## A table of computed net spin moment per atom outside the frozen 4f shells, volume per atom and formation energy for crystals that contain gallium

Using PBE in VASP 6.6.1, we computed the net spin moment per atom outside the frozen 4f shells, volume per atom and formation energy of 7 crystals that contain gallium. The table summarizes these results. Unlike the other columns, the mean atomic mass comes from the formula. PBE usually gives volumes slightly larger than measured. Densities are therefore slightly too low.

```
crystal                net moment per atom, without frozen 4f (μB)  volume per atom (Å³)  formation energy (eV/atom)  mean atomic mass (u)
Dy7Mn4Ga12Hg (P4/m)                                           0.00                 20.14                      -0.424                   100
Pr3Al4Ga4Fe3 (Immm)                                           0.00                 18.82                      -0.399                    70
Tb8Ga3Co (P6_3mc)                                             0.00                 25.46                      -0.395                   128
Dy8MnGa3 (P6_3mc)                                             0.09                 25.20                      -0.312                   130
Pr3Zn8GaFe3 (Pm-3m)                                           0.44                 18.77                      -0.120                    79
TmMn5Ga7 (Imm2)                                               0.69                 14.89                      -0.228                    72
SmGa2Co8Ni (I4_1/amd)                                         0.84                 12.97                      -0.141                    68
```

Among these crystals, the volume per atom is largest for Tb8Ga3Co (25.46 Å³). It is smallest for SmGa2Co8Ni (12.97 Å³). A larger volume per atom usually goes with a higher mean atomic mass in this set. An exception appears for Pr3Al4Ga4Fe3 and Pr3Zn8GaFe3. Their volumes per atom are 18.82 Å³ and 18.77 Å³, so the volume per atom of Pr3Al4Ga4Fe3 is larger. Their mean atomic masses are 70 u and 79 u, so the mean atomic mass of Pr3Al4Ga4Fe3 is lower.